## Results for crystals of three elements, band gaps

What follows is a table of band gaps for 10 crystals of three elements, computed with RPBE+D3 in VASP. Before these runs, all structures were relaxed with PBE+D3(BJ). Mean atomic masses are taken from the formulas rather than calculated.

| crystal | structure | band gap (eV) | mean atomic mass (u) |
|---|---|---|---|
| BaSnF4 | P4/nmm | 3.61 | 55.34 |
| AsHSe3 | R-3 | 0.00 | 62.57 |
| Cd2Au2O5 | P-3m1 | 0.00 | 77.64 |
| CuSnO2 | P4mm | 0.00 | 53.56 |
| AsHO3 | R-3 | 2.81 | 24.79 |
| AsTe3H | R-3 | 0.00 | 91.75 |
| Sn2SeS3 | P-3m1 | 1.10 | 68.76 |
| HgICl | P-4m2 | 0.86 | 120.98 |
| Sn2Se3S | P-3m1 | 0.60 | 84.40 |
| HgIF | P-4m2 | 0.67 | 115.50 |

In this table, band gap and mean atomic mass don't appear to be related in any clear way.